### Volume per atom, formation energy and density of crystals of space group P1: calculated values

In the table that follows, 9 crystals of space group P1 are listed together with their volume per atom, formation energy and density. These values were not measured but calculated, with r2SCAN in the unnamed plane-wave code. The mean atomic mass was not a result of the calculations. It followed directly from the formula. It should be kept in mind that some of these crystals existed only on paper, and calculations of this kind did not establish whether each could be made.

| crystal | volume per atom (Å³) | formation energy (eV/atom) | mean atomic mass (u) | density (g/cm³) |
|---|---|---|---|---|
| Be4Se3S5 | 19.2 | -0.48 | 36 | 3.1 |
| Al5Ga2InAs2P6 | 21.7 | -0.60 | 45 | 3.5 |
| Al2GaIn3P6 | 22.9 | -0.51 | 54 | 3.9 |
| TaNb5O15 | 12.8 | -2.87 | 42 | 5.5 |
| Cu5SbAsO10 | 11.9 | -0.95 | 40 | 5.5 |
| SiGe2Pb | 26.0 | 0.20 | 95 | 6.1 |
| PtSn3P2 | 22.9 | -0.27 | 102 | 7.4 |
| CaCuAuSn2 | 22.8 | -0.41 | 108 | 7.8 |
| ZrW3O8 | 10.6 | -2.20 | 64 | 10.1 |

Crystals with a larger volume per atom tended to have a higher formation energy as well. One exception was Al2GaIn3P6: its volume per atom was larger than that of CaCuAuSn2 (22.9 Å³ against 22.8 Å³), yet its formation energy, -0.51 eV/atom, was lower than the -0.41 eV/atom of CaCuAuSn2. The mean formation energy was -2.01 eV/atom for the 3 crystals that contain oxygen and -0.34 eV/atom for the others. The values of the formation energy spanned the range between TaNb5O15, with -2.87 eV/atom, and SiGe2Pb, with 0.20 eV/atom.